Calculated volume per atom and density for crystals that contain sodium

Below are 10 crystals that contain sodium with their volume per atom and density, each calculated with PET-MAD-S 1.6 using UPET.

```
crystal     structure  volume per atom (Å³)  density (g/cm³)
NaS             P-62m                  22.3            2.054
Na2CaZnF6      P4/mmm                  14.8            2.970
Na3Sb          I4/mmm                  25.7            3.077
Na6BiSb         P-6m2                  29.9            3.256
Cs2NaBr3        P-3m1                  39.7            3.685
Na2YAuBr6       Fm-3m                  34.6            3.894
CsRbNaScF6      F-43m                  16.5            4.040
NaNbS2       P6_3/mmc                  17.9            4.184
ThNa2F6         P-62m                  12.9            5.603
NaScBi2Sb2       Amm2                  28.0            7.199
```

The density does not follow the volume per atom in any clear way here. Dividing the mean atomic mass (u) by the volume per atom (Å³) and multiplying by 1.6605 yields the density in g/cm³. NaScBi2Sb2 has the highest density in the table (7.199 g/cm³), and NaS has the lowest (2.054 g/cm³).